The gap between filled and empty levels and maximum atomic spin moment of 8 point defects in crystals that contain oxygen were obtained from SCAN calculations run in VASP, and the results are tabulated here. Before these calculations, all structures had been relaxed with PBEsol.

```
crystal    crystal structure                                                                defect  gap between filled and empty levels (eV)  max. spin moment of an atom (μB)
Al2O3                   C2/m                            Al vacancy (6-fold site), cell of 29 atoms                                      0.09                              0.55
Zr3HfO8                 Amm2                                                               12.5% N                                      1.22                              0.56
Co3O4                  Fd-3m                                            Ni-doped, cell of 28 atoms                                      0.00                              2.60
HfTiO4              P2_12_12                                          Hf vacancy, cell of 23 atoms                                      0.03                              0.64
MgZnO2                 I-42d  Mn-doped, +0.75% biaxial strain in the (001) plane, cell of 32 atoms                                      0.98                              4.39
NaSbO3                   R-3                                          Sb vacancy, cell of 39 atoms                                      0.73                              0.65
ScNbGe2O8                I-4                     Nb-on-Ge antisite (site 2 of 2), cell of 24 atoms                                      0.00                              0.45
MgTiB2O6                 R-3                                           B vacancy, cell of 39 atoms                                      0.25                              0.61
```

The maximum atomic spin moment ranged from 0.45 μB for the Nb-on-Ge antisite in ScNbGe2O8 to 4.39 μB for Mn-doped MgZnO2. The maximum atomic spin moment and the gap between filled and empty levels appeared unrelated across the table. For the Al vacancy in Al2O3 the maximum atomic spin moment was 0.55 μB and the gap between filled and empty levels 0.09 eV. For Zr3HfO8 with 12.5% N the maximum atomic spin moment was almost the same, 0.56 μB, while the gap between filled and empty levels was clearly different, 1.22 eV.